Calculated values of volume per atom and formation energy across crystals of three elements

For 14 crystals of three elements, the table reports the volume per atom and formation energy. All entries come from PBEsol calculations that we run in Quantum ESPRESSO 7.5.

```
crystal	structure	volume per atom (Å³)	formation energy (eV/atom)
Hf3NbO8	P-4m2	10.720	-3.3007
Hf3SnO8	P-4m2	11.082	-3.1001
NaWO3	cubic perovskite	11.715	-2.1720
Al5B2N7	R3m	9.210	-1.1822
Zn2SnO3	I4/mmm	12.179	-1.0167
CoAgO2	P6_3/mmc	10.711	-0.8493
Co3IrSi4	R3	11.271	-0.6704
ZrTi3H8	I4/mmm	7.468	-0.6143
Ti3VSi4	Pmmm	13.758	-0.5529
Pb4TeSe3	Pm-3m	29.670	-0.4656
Mg3Zn3P4	P-43m	19.144	-0.2531
LiNi3H4	Pm-3m	6.107	-0.2368
FeCoNi2	Pmma	10.568	-0.0610
TiNbCu2	P4mm	14.248	-0.0187
```

- We find no clear trend linking the volume per atom to the formation energy across these crystals.
- Although the volume per atom of Hf3NbO8 (10.720 Å³) is close to that of CoAgO2 (10.711 Å³), their formation energy differs clearly, at −3.3007 eV/atom and −0.8493 eV/atom.
- We split the table into the 5 crystals that contain oxygen and the others. Their mean formation energy is −2.0878 eV/atom and −0.4506 eV/atom, respectively.